Calculated band gaps of crystals of space group Cm that contain phosphorus

For 19 crystals of space group Cm that contain phosphorus we compute the band gaps with SCAN in VASP 6.6.1. The table gives the values. Before these calculations, we relax the crystal structures with PBE. The column for the mean atomic mass follows from each formula and needs no calculation.

```
crystal	band gap (eV)	mean atomic mass (u)
Bi4P3Cl3	0.0	103.5
In4As2PN	0.0	81.8
Ga4Sb2AsP	0.0	78.5
In4AsP3	0.4	78.4
GaIn3As2P2	0.2	78.2
Sb4P3Cl3	0.0	68.6
Ga3In3AsP5	0.8	65.3
AlIn5AsPN4	0.0	63.6
Ga7InAs3P5	1.0	61.4
AlIn5P2N4	0.0	59.9
Al2GaIn3AsP5	1.3	58.2
Ga4AsP3	1.4	55.8
Al3In3AsP5	1.6	54.6
Al2In4P3N3	0.0	54.0
Na5Sb5P6H2	0.5	50.6
Al2GaInP4	1.8	45.3
YAl3P4	1.9	36.7
YAl3P3N	1.5	34.6
Al4AsP3	1.8	34.5
```

Going down the group in the series Al4AsP3 1.8 eV, Ga4AsP3 1.4 eV, In4AsP3 0.4 eV, we see the band gap decrease step by step. Sorting by mean atomic mass, we find that the band gap mostly falls as the mean atomic mass rises. A case that does not fit is the comparison of Ga3In3AsP5 (mean atomic mass 65.3 u, band gap 0.8 eV) with Al2In4P3N3 (mean atomic mass 54.0 u, band gap 0.0 eV), where the higher mean atomic mass is accompanied by a larger band gap. A further exception appears for In4AsP3 and AlIn5P2N4. Although In4AsP3 has the higher mean atomic mass, with 78.4 u against 59.9 u for AlIn5P2N4, the calculation gives In4AsP3 a band gap of 0.4 eV, which is larger than the 0.0 eV of AlIn5P2N4. The mean atomic mass barely separates Al3In3AsP5 (54.6 u) from Al2In4P3N3 (54.0 u), while the band gap does: 1.6 eV against 0.0 eV.